### Calculated values of Poisson's ratio, Young's modulus and volume per atom: crystals that contain palladium

The following values of Poisson's ratio, Young's modulus and volume per atom for 18 crystals that contain palladium are calculated, not measured. The calculations used PET-OMat-S as implemented in UPET 0.3.1.

| crystal | Poisson's ratio | Young's modulus (GPa) | volume per atom (Å³) |
|---|---|---|---|
| HgPd2Se3 (P-3m1) | 0.34 | 41.8 | 21.98 |
| PdRuSi4 (R-3m) | 0.44 | 50.2 | 15.66 |
| NiPdGe2 (Pmm2) | 0.36 | 100.4 | 14.73 |
| PdPt3 (Pmmm) | 0.42 | 112.7 | 15.50 |
| HfNiPd2Si4 (Pm) | 0.36 | 114.2 | 15.15 |
| NiPd5C2 (C2) | 0.36 | 128.7 | 12.85 |
| Ti4PdPt3Ge4 (P-43m) | 0.34 | 148.9 | 17.84 |
| HfAlPd6 (P4/mmm) | 0.32 | 177.4 | 15.51 |
| MnFeNi3Pd3 (P-4m2) | 0.31 | 182.7 | 13.11 |
| CoNi2Pd (Pmm2) | 0.33 | 183.9 | 12.10 |
| Mn2Fe2Co10NiPd (I4/mmm) | 0.22 | 190.7 | 11.35 |
| CoNi12PdPt2 (Fmm2) | 0.34 | 190.9 | 11.79 |
| PdRu3Ge4 (Pm) | 0.30 | 194.9 | 15.35 |
| CoPdB2 (I-4m2) | 0.36 | 200.0 | 9.22 |
| Co3NiPdPt (Pmm2) | 0.26 | 223.5 | 12.56 |
| MnFeNi9Pd (P4mm) | 0.29 | 225.0 | 11.43 |
| Co10NiPd (P3m1) | 0.26 | 226.7 | 11.27 |
| PdW2B2 (Immm) | 0.32 | 316.0 | 11.51 |

Of the crystals listed, PdRuSi4 has the highest Poisson's ratio (0.44) and Mn2Fe2Co10NiPd the lowest (0.22). As a rule, though not always, a higher Poisson's ratio comes with a lower Young's modulus. The tendency does not hold for PdW2B2 and Mn2Fe2Co10NiPd. Although PdW2B2 has a higher Poisson's ratio (0.32, against 0.22 for Mn2Fe2Co10NiPd), its Young's modulus of 316.0 GPa is higher than the 190.7 GPa of Mn2Fe2Co10NiPd. Among the 3 crystals that contain iron, the Poisson's ratio averages 0.27. Among the remaining crystals it averages 0.34.